Table: mean nearest-neighbour distance and formation energy of crystals that contain gallium

The table lists the mean nearest-neighbour distance and formation energy of 9 crystals that contain gallium, calculated with PBEsol in VASP. The mean atomic mass is computed from the formula and is not an output of the calculations.

\begin{tabular}{lrrr}
\hline
crystal & mean nearest-neighbour distance (Å) & mean atomic mass (u) & formation energy (eV/atom) \\
\hline
Sc3Ga2InN6 (C2/c) & 2.1653 & 39.4 & -1.02 \\
Al3Ga4InP8 (Pm) & 2.3666 & 45.2 & -0.43 \\
Al4Ga2As5P (Cm) & 2.4247 & 54.4 & -0.40 \\
LaGa4In2 (Cmm2) & 2.6832 & 92.5 & -0.32 \\
Mn2GaAgSe4 (I-42m) & 2.4667 & 75.4 & -0.32 \\
GaIn2P3 (Cm) & 2.4360 & 65.4 & -0.25 \\
Ga3AsN2 (P6\_3mc) & 2.0301 & 52.0 & -0.21 \\
GaIn3As4 (R3m) & 2.5657 & 89.2 & -0.21 \\
Ga2In2Sb3As (Amm2) & 2.6205 & 101.2 & -0.10 \\
\hline
\end{tabular}

There is a positive tendency: where the formation energy is higher, the mean atomic mass is usually higher. Compare Ga3AsN2 and LaGa4In2: the formation energy is -0.21 eV/atom for Ga3AsN2 and -0.32 eV/atom for LaGa4In2, so Ga3AsN2 has the higher formation energy. Its mean atomic mass is nevertheless lower, at 52.0 u against 92.5 u. Of the crystals listed, 4 contain arsenic. Their mean formation energy is -0.23 eV/atom, while the others average -0.47 eV/atom.